### Calculated values of band gap and maximum zone-centre phonon frequency without LO shift for crystals that contain cadmium

The band gap and maximum zone-centre phonon frequency without LO shift of 9 crystals that contain cadmium were computed at the r2SCAN level with GPAW 26.7.0. The table below gives the results.

| crystal | structure | band gap (eV) | max. phonon at Γ, no LO shift (cm⁻¹) |
|---|---|---|---|
| CdAs2 | I4_122 | 0.6 | 256.9 |
| ZrCd3 | Cu3Au type | 0.0 | 172.6 |
| CdCu | CsCl type | 0.0 | 164.1 |
| Zr2Cd | I4/mmm | 0.0 | 178.2 |
| LiCdAuSn | F-43m | 0.0 | 251.2 |
| Na2CdSiS4 | I-42m | 2.3 | 525.4 |
| ZnCdTeSe | Pmm2 | 1.0 | 180.0 |
| YCdAu2 | Heusler | 0.0 | 153.9 |
| CdHg3Se4 | P-43m | 0.0 | 174.3 |

Where the maximum zone-centre phonon frequency without LO shift was higher, the band gap was usually larger too. CdAs2 (maximum zone-centre phonon frequency without LO shift 256.9 cm⁻¹, band gap 0.6 eV) and ZnCdTeSe (maximum zone-centre phonon frequency without LO shift 180.0 cm⁻¹, band gap 1.0 eV) did not fit: the crystal with the higher maximum zone-centre phonon frequency without LO shift had the smaller band gap.